**Table of outward shift of the neighbours, defect formation energy and maximum shift of a host atom: point defects in crystals that contain nitrogen**

For 12 point defects in crystals that contain nitrogen I calculated the outward shift of the neighbours, defect formation energy and maximum shift of a host atom with MACE-MPA-0, using MACE. The results are in the table.

```
crystal,crystal structure,defect,mean outward shift of neighbours (Å),defect formation energy (eV),max. shift of a host atom (Å)
Al2GaInN4,Pm,"Al-on-In antisite, cell of 32 atoms",-0.2,-3.520,0.21
SiGeN2O,Cc,"Si-on-Ge antisite, cell of 30 atoms",-0.1,-2.670,0.20
Li14P2N6O3,P-3,"Li vacancy (9-fold site), cell of 24 atoms",-0.1,0.840,0.36
LaBN2,P-1,"B vacancy (site 1 of 3), cell of 23 atoms",-0.1,5.099,0.76
Nb2MoN3,P-6m2,"N vacancy (next to 3 Mo and 3 Nb), cell of 23 atoms",0.0,2.422,0.06
Zr3Hf3Al2N2,Amm2,"Hf-on-Zr antisite (14-fold site), cell of 30 atoms",0.0,0.044,0.07
ScInN2,P4/mmm,"N-on-In antisite, cell of 32 atoms",0.0,4.297,0.49
Al2PN,R3m,"N vacancy, cell of 27 atoms",0.0,3.566,0.46
ZrHfTiN3,P3m1,"Hf-on-Ti antisite, cell of 24 atoms",0.0,-0.144,0.04
TaNb3N4,Pmm2,"Nb vacancy (site 1 of 3), cell of 31 atoms",0.1,2.366,0.10
GaAlN2,P3m1,"Ga vacancy (site 3 of 3), cell of 47 atoms",0.1,6.325,0.31
GaAl3N4,Pmn2_1,"Al vacancy (site 2 of 3), cell of 31 atoms",0.4,8.042,0.84
```

The Al vacancy in GaAl3N4 has the largest maximum shift of a host atom in the table, 0.84 Å, and the Hf-on-Ti antisite in ZrHfTiN3 has the smallest maximum shift of a host atom, 0.04 Å. Sorting by defect formation energy roughly sorts by maximum shift of a host atom too, since higher defect formation energies tend to come with larger maximum shifts of a host atom. I note the N vacancy in Nb2MoN3 against the Al-on-In antisite in Al2GaInN4 as an exception: the defect formation energy is 2.422 eV vs. -3.520 eV, so the defect formation energy of the N vacancy in Nb2MoN3 is higher, while its maximum shift of a host atom, 0.06 Å, is smaller than the 0.21 Å I get for the Al-on-In antisite in Al2GaInN4.